I calculated the maximum shift of a host atom and outward shift of the neighbours of 17 point defects in crystals that contain manganese with SevenNet-l3i5, using SevenNet 0.13.0, and put the results in the table below.

```
crystal	crystal structure	defect	max. shift of a host atom (Å)	mean outward shift of neighbours (Å)
V2Mn2O7	C2/m	O vacancy (2-fold site), cell of 32 atoms	0.669	0.448
Li2MgMn3O8	R-3m	Mn vacancy, cell of 27 atoms	0.285	0.213
Ti3MnO8	P6_3mc	O vacancy (site 2 of 4), cell of 23 atoms	0.299	0.159
MnPdAs	P-62m	Mn-on-As antisite (next to 6 Mn and 3 Pd), cell of 27 atoms	0.699	0.110
MnS	R-3m	Mn vacancy, cell of 27 atoms	0.099	0.097
MnGa4	Im-3m	Ga-on-Mn antisite, cell of 30 atoms	0.088	0.084
MnSe	R-3m	Mn vacancy, cell of 27 atoms	0.085	0.083
Ba2MnMoO6	Fm-3m	Ba vacancy, cell of 29 atoms	0.304	0.081
Sc2MnSe4	spinel	Mn vacancy, cell of 27 atoms	0.104	0.026
MnBi2Te4	–	Mn vacancy, sheet, cell of 27 atoms	0.353	0.016
MnFe2Ni6Pd3	Pm	Ni vacancy (next to 2 Fe, 2 Mn, 4 Ni and 4 Pd), cell of 23 atoms	0.254	-0.013
MnFe2Ni5	C222	Fe vacancy, cell of 31 atoms	0.067	-0.032
Mn	fcc	Mn vacancy, cell of 26 atoms	0.035	-0.035
MnFeP2	Pmn2_1	Mn vacancy, cell of 31 atoms	0.104	-0.038
ScMnAsO	P4/nmm	Mn vacancy, cell of 31 atoms	0.422	-0.090
MnSnO3	R-3	Mn-on-Sn antisite, cell of 40 atoms	0.152	-0.108
Mg2Mn2N	P4/mmm	Mg vacancy, cell of 29 atoms	0.901	-0.793
```

The maximum shift of a host atom tells you little about the outward shift of the neighbours in this table. I don't see a consistent pattern. The O vacancy in V2Mn2O7 has the largest outward shift of the neighbours in the table at 0.448 Å, and the Mg vacancy in Mg2Mn2N has the smallest outward shift of the neighbours at −0.793 Å.